Point defects in crystals that contain magnesium compared by change in volume per atom and distance to the site's neighbours

Using VASP 6.6.1, the change in volume per atom and distance to the site's neighbours of 11 point defects in crystals that contain magnesium were calculated with PBEsol. The results are set out in the table below.

```
crystal      crystal structure                                            defect  change in volume (%)  mean distance to neighbours (Å)
Mg2Zn4Te3S3               P3m1                        Sb-doped, cell of 36 atoms                 1.984                            2.664
Mg4Zn3O7                  R-3m                                          11.1% In                 2.969                            2.212
MgZn2CdSe4                  Pm                                            25% Ga                 2.454                            2.572
Mg2ZnCdS4                  R3m                        Br-doped, cell of 32 atoms                 2.372                            2.716
MgZn2S3                   P3m1                        Se-doped, cell of 48 atoms                 0.617                            2.464
Mg4AlSb                   R-3m                        Li-doped, cell of 24 atoms                -0.541                            3.073
Li2MgTl                Heusler                                          12.5% Zn                -1.647                            2.829
MgSnN2                    P3m1                                           12.5% O                 1.695                            2.177
SrMgSe2                   R-3m  25% Br, −1.5% biaxial strain in the (0001) plane                11.975                            3.477
MgZn3O4                   Pmm2                                           12.5% N                 0.698                            1.976
MgZn2O3                   P3m1                                           5.56% N                 0.098                            1.962
```

In this table, change in volume per atom and distance to the site's neighbours show no clear relation to each other. Looking down the column for change in volume per atom, we find the largest value for SrMgSe2 with 25% Br (11.975 %) and the smallest for Li2MgTl with 12.5% Zn (-1.647 %).